# Surface energy and mean nearest-neighbour distance of films that contain zinc

Calculated surface energy and mean nearest-neighbour distance for 9 films that contain zinc. Method PET-MAD-S 1.6, program UPET.

```
crystal            crystal structure    film  surface energy (J/m²)  mean nearest-neighbour distance (Å)
ZnSiSbAs(11-20)                  R3m   6.1 Å                  0.664                                 2.41
ZnGa2S4(101)                   I-42m  13.9 Å                  0.626                                 2.25
ZnGeAsP(11-20)                   R3m   3.9 Å                  0.608                                 2.28
V2Zn2O7(110)                    C2/m  15.1 Å                  0.492                                 1.76
ZnCdPF(11-20)                  P-6m2   6.1 Å                  0.457                                 2.29
MgZnSe2(11-20)                  P3m1  10.4 Å                  0.437                                 2.45
ZnTe(110)                zinc blende  15.0 Å                  0.354                                 2.62
ZnCdTe2(11-20)                   R3m   9.0 Å                  0.283                                 2.66
Mg2ZnHgTe4(11-20)                R3m   4.6 Å                  0.259                                 2.68
```

The highest surface energy belongs to ZnSiSbAs(11-20) (0.664 J/m²) and the lowest to Mg2ZnHgTe4(11-20) (0.259 J/m²). In most rows a larger mean nearest-neighbour distance goes with a lower surface energy. ZnSiSbAs(11-20) vs V2Zn2O7(110): the mean nearest-neighbour distance of ZnSiSbAs(11-20) is larger (2.41 Å vs 1.76 Å), its surface energy higher (0.664 J/m² vs 0.492 J/m²). Contrary to the trend. Averaged over the 3 crystals that contain tellurium, the surface energy is 0.299 J/m². Over the rest it is 0.547 J/m².